Table of volume per atom and density for crystals of three elements

For 7 crystals of three elements, we report the volume per atom and density as obtained from calculations with r2SCAN, run in the unnamed plane-wave code. The column with the mean atomic mass is taken from the formula of each crystal rather than from the calculations.

| crystal | structure | mean atomic mass (u) | volume per atom (Å³) | density (g/cm³) |
|---|---|---|---|---|
| MgCu4P2 | P4_2/mnm | 49 | 13.545 | 5.96 |
| Zr4SiC3 | P6_3/mmc | 54 | 14.682 | 6.07 |
| BaW2Se6 | C2/m | 109 | 28.698 | 6.29 |
| Nb2Pd3Te8 | Pbam | 117 | 28.236 | 6.90 |
| ZrPdSi | P-62m | 75 | 16.476 | 7.58 |
| V2Ru3Ge2 | R3m | 79 | 14.456 | 9.03 |
| CuAu2Sn3 | P-3m1 | 136 | 21.471 | 10.49 |

A higher mean atomic mass mostly goes together with a larger volume per atom in this set, with some exceptions. Set against BaW2Se6, CuAu2Sn3 breaks the pattern: with 136 u its mean atomic mass is higher than the 109 u of BaW2Se6, but with 21.471 Å³ its volume per atom is smaller than the 28.698 Å³ of BaW2Se6. Among the crystals listed, the largest volume per atom belongs to BaW2Se6 (28.698 Å³) and the smallest volume per atom to MgCu4P2 (13.545 Å³).